Results for single layers: band gap and effective electron mass

For 8 single layers, the band gap and effective electron mass were calculated with PBE using PySCF, and the results are given below. Before these calculations, all structures had been relaxed with PBEsol.

\begin{tabular}{lrr}
\hline
crystal & band gap (eV) & electron mass (mₑ) \\
\hline
BiSbTe3 & 0.8 & 0.09 \\
AlGaTl2Te2Se2 & 0.8 & 0.17 \\
Pb4TeSeS2 & 1.2 & 0.17 \\
Ge4TeSeS2 & 1.0 & 0.18 \\
AlGaIn2Te2Se2 & 1.3 & 0.19 \\
W3MoS8 & 1.9 & 0.40 \\
W3MoTe8 & 1.2 & 0.46 \\
Mo2Se3S & 1.6 & 0.59 \\
\hline
\end{tabular}

A mean band gap of 1.6 eV holds for the 3 crystals that contain molybdenum, and a mean of 1.0 eV for all others. In this table, effective electron mass and band gap tend to rise together. The tendency does not hold for Ge4TeSeS2 and Pb4TeSeS2. With 0.18 mₑ against 0.17 mₑ, Ge4TeSeS2 leads in effective electron mass, while its band gap of 1.0 eV is smaller than the 1.2 eV of Pb4TeSeS2.